Below are the volume per atom and density of 6 crystals that contain germanium. All values were calculated with PBE in VASP 6.6.1.

| crystal | structure | volume per atom (Å³) | density (g/cm³) |
|---|---|---|---|
| LiGeBr3 | cubic perovskite | 33.52 | 3.163 |
| KGe5 | I-4m2 | 31.83 | 3.497 |
| Ge3Sn2 | P6_3/mmc | 24.89 | 6.076 |
| TiPd3Ge | P4/mmm | 23.18 | 6.301 |
| Zn2Ge3 | Pm-3m | 23.06 | 5.021 |
| RhGe | rock salt | 16.24 | 8.974 |

- Among these crystals, the density is highest for RhGe (8.974 g/cm³) and lowest for LiGeBr3 (3.163 g/cm³).
- Crystals with a higher density mostly have a smaller volume per atom.
- An exception is Ge3Sn2, whose density of 6.076 g/cm³ is higher than that of Zn2Ge3 (5.021 g/cm³), while its volume per atom, 24.89 Å³, is larger than that of Zn2Ge3, 23.06 Å³.
- The higher density of Ge3Sn2 compared with Zn2Ge3 comes from its heavier atoms. They weigh 91 u on average, against 70 u, which more than makes up for the larger volume per atom.